Below are 15 crystals of space group P3m1 with their maximum atomic spin moments. The values come from r2SCAN+rVV10 calculations run in VASP. The structures were relaxed with a different method, PBE+D3(BJ), before these calculations. The mean atomic mass comes from the formula alone, not from the calculations.

```
crystal     max. spin moment of an atom (μB)  mean atomic mass (u)
VSnTe4                                 1.937                 113.3
VSbSe4                                 1.515                  81.4
VSnSe4                                 1.505                  80.9
V2TeSeS2                               1.381                  62.1
V2TeSe3                                1.351                  77.7
VSnS4                                  1.278                  49.6
V2W2TeSe7                              1.096                  95.8
V3WTeSe7                               1.088                  84.8
TaVSe2S2                               1.066                  75.7
V2Mo2TeS7                              0.983                  53.8
V2Mo2SeS7                              0.977                  49.8
ReWSe3S                                0.842                 106.5
ReMo3Se4S4                             0.746                  76.5
TiReMo2S8                              0.696                  56.9
PtReSeS3                               0.670                  92.7
```

Between the mean atomic mass and the maximum atomic spin moment, this table shows no clear connection.